Minimum optical phonon frequency and density in crystals of three elements

The table lists the minimum optical phonon frequency and density of 7 crystals of three elements. All values were calculated with r2SCAN in VASP.

| crystal | min. optical phonon at Γ (cm⁻¹) | density (g/cm³) |
|---|---|---|
| MgCdTe2 (P4/mmm) | 35.02 | 5.9 |
| CsRbBr2 (P-3m1) | 48.22 | 3.5 |
| AgPd2Sn (P4/mmm) | 68.60 | 10.8 |
| AlIn3N4 (Cmmm) | 104.49 | 7.6 |
| Ti3TaGe2 (I4mm) | 107.33 | 8.0 |
| TiNbRu2 (P4/mmm) | 142.66 | 9.4 |
| TiTaRu2 (Heusler) | 165.51 | 11.8 |

The density and the minimum optical phonon frequency tend to rise together. A higher density usually comes with a higher minimum optical phonon frequency. Compare AgPd2Sn and Ti3TaGe2. The density of AgPd2Sn is higher: 10.8 g/cm³ against 8.0 g/cm³. But its minimum optical phonon frequency is lower: 68.60 cm⁻¹ against 107.33 cm⁻¹. The density is highest for TiTaRu2, 11.8 g/cm³, and lowest for CsRbBr2, 3.5 g/cm³.